Using VASP 6.6.1, the minimum optical phonon frequency and lattice parameter a were calculated at the PBEsol level for 9 crystals of space group P6_422, and the values are summarised in the following table.

```
crystal  min. optical phonon at Γ (cm⁻¹)   a (Å)
CrC2                              -474.5  3.7905
CrSi2                              205.3  4.3666
CdTe                                16.9  4.5219
VSi2                               156.4  4.5263
HgTe                               -30.2  4.5717
MoSi2                              193.2  4.5770
WSi2                               154.5  4.5783
TaRu2                              -77.2  4.7918
SiO2                               -66.8  5.0862
```

No clear relationship between the lattice parameter a and the minimum optical phonon frequency is apparent in this table. The minimum optical phonon frequency diminishes with each step down the group in the series CrSi2 205.3 cm⁻¹, MoSi2 193.2 cm⁻¹, WSi2 154.5 cm⁻¹, in which all other elements are kept the same. CrSi2 shows the highest minimum optical phonon frequency (205.3 cm⁻¹) and CrC2 the lowest (-474.5 cm⁻¹). Crystals that contain silicon, of which there are 5, show a mean minimum optical phonon frequency of 128.5 cm⁻¹, against -141.2 cm⁻¹ for the rest of the table. Where a phonon frequency appears as negative in the table, it corresponds to an imaginary frequency. Such modes imply that the structure, as given, is not stable.